Minimum direct gaps for a set of crystals that contain nitrogen

The table lists the minimum direct gaps of 10 crystals that contain nitrogen, calculated with LDA in VASP. The geometries were taken from earlier relaxations with PBEsol. The mean atomic mass given in the table is obtained from the formula, not from the calculations.

```
crystal   structure  mean atomic mass (u)  minimum direct gap (eV)
AlBN2          P3m1                  16.5                      5.1
NaNO3          R-3c                  17.0                      3.2
AlN        wurtzite                  20.5                      4.2
Sc2AlN3        C2/c                  26.5                      1.4
ZnTeH4N2       P2_1                  28.1                      2.1
SiGeN2O        P2_1                  28.9                      3.7
Y3Si6N11       P4bm                  29.5                      3.0
Sc4InN5        I4/m                  36.5                      1.4
Al2In3N5       Imm2                  46.8                      0.8
Ge3Sn3N8         Pm                  49.0                      0.8
```

Crystals with a higher mean atomic mass mostly have a smaller minimum direct gap. The trend is broken by Y3Si6N11 and Sc2AlN3. With 29.5 u, Y3Si6N11 has a higher mean atomic mass than Sc2AlN3 with 26.5 u, but the minimum direct gap of Y3Si6N11 (3.0 eV) is larger than that of Sc2AlN3 (1.4 eV).